Using PBEsol+D4 in the unnamed code, I worked out the lattice parameter a and density for 10 crystals with the fcc structure, and these calculated values make up the table below.

```json
[
  {"crystal": "Al", "a (Å)": 3.99, "density (g/cm³)": 2.8},
  {"crystal": "Ni", "a (Å)": 3.44, "density (g/cm³)": 9.5},
  {"crystal": "Cu", "a (Å)": 3.53, "density (g/cm³)": 9.6},
  {"crystal": "Ag", "a (Å)": 4.02, "density (g/cm³)": 11.1},
  {"crystal": "Pb", "a (Å)": 4.89, "density (g/cm³)": 11.8},
  {"crystal": "Pd", "a (Å)": 3.86, "density (g/cm³)": 12.3},
  {"crystal": "Rh", "a (Å)": 3.76, "density (g/cm³)": 12.9},
  {"crystal": "Hf", "a (Å)": 4.41, "density (g/cm³)": 13.8},
  {"crystal": "Pt", "a (Å)": 3.90, "density (g/cm³)": 21.9},
  {"crystal": "Ir", "a (Å)": 3.81, "density (g/cm³)": 23.1}
]
```

The density ranges from 2.8 g/cm³ for Al up to 23.1 g/cm³ for Ir. In this table there is no clear relationship between the density and the lattice parameter a.